The table below gives calculated formation energy, density, band gap and lattice parameter a for 15 crystals of space group F-43m, obtained with vdW-DF-cx as implemented in SIESTA 5.4.2.

```
crystal,formation energy (eV/atom),density (g/cm³),band gap (eV),a (Å)
ZnGa4CdO8,-1.8732,6.180,1.91,8.5654
Zn4SiSnO8,-1.8069,5.868,1.32,8.4672
BaSrHfTiO6,-3.6606,6.893,2.47,8.0793
LaMgTlMoO6,-2.5944,7.383,1.08,7.9549
KLaMgMoO6,-2.8431,5.335,1.89,7.8882
NaLaMgMoO6,-2.7942,5.222,1.84,7.8353
Li2InAg,-0.2753,5.549,0.00,6.5668
Li2InPd,-0.4434,5.992,0.00,6.3875
Li2InPt,-0.5112,8.336,0.00,6.3661
ZrAl2Ru,-0.5203,6.427,0.32,6.3372
TaIrWMo,-0.0925,17.177,0.00,6.3205
TaRhWMo,-0.0376,14.903,0.00,6.3097
Li2InNi,-0.1450,5.224,0.00,6.1994
TiAl2Ru,-0.5568,5.850,0.49,6.1301
LiTiAlPd,-0.5546,5.432,0.78,6.1280
```

Taking only the 6 crystals that contain oxygen, the mean band gap comes to 1.75 eV. The other crystals give a mean of 0.18 eV. In most cases, the entries with a higher formation energy are those with a smaller band gap. One counter-example is ZnGa4CdO8, whose formation energy of -1.8732 eV/atom is higher than the -2.7942 eV/atom of NaLaMgMoO6. Even so, its band gap is larger, at 1.91 eV compared with 1.84 eV.